The table below gives the maximum zone-centre phonon frequency without LO shift, density, band gap and mean nearest-neighbour distance of 17 crystals of space group I4/mmm that contain sulfur, all calculated with PBEsol in VASP.

| crystal | max. phonon at Γ, no LO shift (cm⁻¹) | density (g/cm³) | band gap (eV) | mean nearest-neighbour distance (Å) |
|---|---|---|---|---|
| CdCu2S2 | 279.2 | 6.239 | 0.0 | 2.485 |
| BaAu2S2 | 237.4 | 9.266 | 0.0 | 2.788 |
| Mn2TlS2 | 391.9 | 7.309 | 0.0 | 2.409 |
| SnPb2SeS2 | 167.5 | 7.248 | 0.0 | 2.921 |
| Sn3SeS2 | 170.2 | 5.643 | 0.0 | 2.859 |
| V2TlS2 | 434.2 | 6.739 | 0.0 | 2.539 |
| BeCu2S2 | 316.2 | 4.748 | 0.0 | 2.457 |
| Sb2TeS2 | 291.3 | 5.881 | 0.0 | 2.831 |
| Pb3SeS2 | 185.5 | 7.950 | 0.1 | 2.946 |
| MgGe2SeS2 | 227.2 | 4.443 | 0.4 | 2.676 |
| Ba2ZrS4 | 366.7 | 4.305 | 0.5 | 2.662 |
| Ba2HfS4 | 373.5 | 5.189 | 0.7 | 2.641 |
| La2TeS2 | 308.8 | 5.380 | 1.1 | 2.951 |
| Na2HgS2 | 371.4 | 4.024 | 1.5 | 2.537 |
| Sc2SO2 | 625.6 | 3.719 | 1.7 | 2.246 |
| Th2SN2 | 589.2 | 9.140 | 1.8 | 2.512 |
| Mg3SeS2 | 277.0 | 3.262 | 2.4 | 2.579 |

In most cases a higher maximum zone-centre phonon frequency without LO shift goes with a smaller mean nearest-neighbour distance, although there are exceptions. The trend breaks down for Ba2HfS4 and CdCu2S2. Although Ba2HfS4 has the higher maximum zone-centre phonon frequency without LO shift of the two (373.5 cm⁻¹ and 279.2 cm⁻¹), its mean nearest-neighbour distance is larger than that of CdCu2S2 (2.641 Å and 2.485 Å). The maximum zone-centre phonon frequency without LO shift is highest for Sc2SO2, at 625.6 cm⁻¹, and lowest for SnPb2SeS2, at 167.5 cm⁻¹.